Band gaps of crystals that contain oxygen

We calculate the band gaps of 13 crystals that contain oxygen. We use SCAN and run the calculations in VASP. The table below shows the results. Before these calculations we relax all structures with r2SCAN+D3(BJ). The formula fixes the mean atomic mass. The calculations do not produce it.

```
crystal	structure	mean atomic mass (u)	band gap (eV)
MgGeO3	R-3	29	4.8
CdMoTeO6	P-42_1m	48	3.4
GaInO3	Cmc2_1	47	2.1
H2C11OF4	P-1	13	2.0
Sb2S2O	C2/m	65	1.4
MoO2	fluorite	43	1.4
NbAuSe2O7	Cmcm	51	0.8
ZnSnO3	R3m	46	0.4
NbCuSe2O7	Cmcm	39	0.3
MoO2	Fd-3m	43	0.0
MoO2	P-3m1	43	0.0
ZnSiO3	R3m	28	0.0
Ca2FeClO3	P4/nmm	31	0.0
```

In this table the band gap and the mean atomic mass show no clear relation.